**Calculated surface energy and mean nearest-neighbour distance for films with (110) faces that contain silver**

The table lists the surface energy and mean nearest-neighbour distance of 17 films with (110) faces that contain silver, calculated with r2SCAN in VASP.

```
crystal        crystal structure    film  surface energy (J/m²)  mean nearest-neighbour distance (Å)
AgInTe2(110)               I-42d   4.5 Å                    0.3                                2.722
InAgSe2(110)               I-42d  10.7 Å                    0.3                                2.576
GaAgSe2(110)               I-42d   6.3 Å                    0.4                                2.413
AgBr(110)              rock salt  14.0 Å                    0.4                                2.823
InAgS2(110)                I-42d   8.4 Å                    0.4                                2.441
Ag4WO4(110)               I4/mmm   9.9 Å                    0.5                                2.086
AgGaS2(110)                I-42d   6.0 Å                    0.5                                2.283
CdAg(110)              CsCl type   4.7 Å                    0.7                                2.901
Al3Cu2Ag(110)               P2/m   9.5 Å                    0.8                                2.455
Ag5Au4(110)               I4/mmm  18.3 Å                    0.9                                2.883
YAg(110)               CsCl type  10.1 Å                    1.1                                3.011
CuAg(110)                 P4/nmm   4.0 Å                    1.2                                2.494
ScAg(110)              CsCl type   7.2 Å                    1.3                                2.885
Cu2AgPt(110)                Pmm2   4.4 Å                    1.4                                2.591
ZrAg(110)                 P4/nmm   4.9 Å                    1.5                                2.843
NiCu2Ag(110)                P4mm   3.8 Å                    1.6                                2.424
TiCu2AgW(110)               I4mm   7.7 Å                    1.8                                2.588
```

Knowing the mean nearest-neighbour distance of a crystal in this table says little about its surface energy. The mean nearest-neighbour distance is largest for YAg(110) (3.011 Å) and smallest for Ag4WO4(110) (2.086 Å).